Please find below the substitution energy and distance to the site's neighbours of 11 point defects in crystals that contain aluminium, which I calculated with SevenNet-0 in SevenNet.

```
crystal     crystal structure                                                               defect  substitution energy (eV)  mean distance to neighbours (Å)
Ta2NbAl12W               Pmmm                                           Cd-doped, cell of 32 atoms                     1.371                             2.89
Al2Ru                  P4/mmm                                           Ge-doped, cell of 24 atoms                     0.236                             2.82
Cr2AlC               P6_3/mmc                                           Zn-doped, cell of 32 atoms                     0.730                             2.77
Al3Rh                  P4/mmm                                           Ni-doped, cell of 32 atoms                     1.034                             2.67
Al4CuRu                  R-3m                                           Si-doped, cell of 24 atoms                     0.183                             2.46
Ga3AlN4                  P3m1                                           As-doped, cell of 32 atoms                     4.977                             2.32
Al4C3                    R-3m  N-doped, +1.5% biaxial strain in the (0001) plane, cell of 28 atoms                    -3.158                             2.03
ZnAl2O4                spinel                                           Li-doped, cell of 28 atoms                     0.419                             1.98
Al2GaN3                    Cm                                           Ge-doped, cell of 36 atoms                     0.844                             1.91
Al2P3H3O9              P6_3/m                                            F-doped, cell of 34 atoms                     1.509                             1.72
AlB5N6                     R3                                            O-doped, cell of 48 atoms                    -1.804                             1.66
```

The distance to the site's neighbours is largest for Cd-doped Ta2NbAl12W and smallest for O-doped AlB5N6, at 2.89 Å and 1.66 Å. As far as this table shows, the distance to the site's neighbours gives no clear indication of the substitution energy. Of the crystals in the table, 3 contain nitrogen. Their mean distance to the site's neighbours is 1.96 Å, while that of the others is 2.42 Å.

The defect energies are for neutral defects, with atoms exchanged with the pure elements.